# Calculated ionisation energy and minimum direct gap of films that contain zinc

This table holds ionisation energy and minimum direct gap for 8 films that contain zinc. The calculations used HSE06 as implemented in the unnamed plane-wave code.

\begin{tabular}{lrrrr}
\hline
crystal & crystal structure & film & ionisation energy (eV) & minimum direct gap (eV) \\
\hline
TiZnO3(10-11) & R-3 & 8.4 Å & 7.727 & 4.60 \\
ZnCN2(110) & I-42d & 9.3 Å & 6.945 & 4.92 \\
ZnSe(11-20) & R3m & 6.0 Å & 6.411 & 3.11 \\
MgZnTe2(110) & I-42d & 15.5 Å & 6.021 & 2.89 \\
ZnCd4Te4Se(100) & I-4m2 & 9.0 Å & 5.797 & 2.12 \\
ZnInAsSe(11-20) & R3m & 8.3 Å & 5.774 & 2.02 \\
HgZnTe2(110) & I-42d & 6.7 Å & 5.549 & 1.94 \\
SrZnO2(010) & Pnma & 8.3 Å & 5.004 & 2.95 \\
\hline
\end{tabular}

The ionisation energy and the minimum direct gap mostly go together: a higher ionisation energy usually means a larger minimum direct gap. The trend fails for ZnCd4Te4Se(100) and SrZnO2(010). ZnCd4Te4Se(100) has the higher ionisation energy of the two, 5.797 eV against 5.004 eV. Still, its minimum direct gap is smaller, at 2.12 eV against 2.95 eV. Across the table, the ionisation energy ranges from 5.004 eV for SrZnO2(010) to 7.727 eV for TiZnO3(10-11).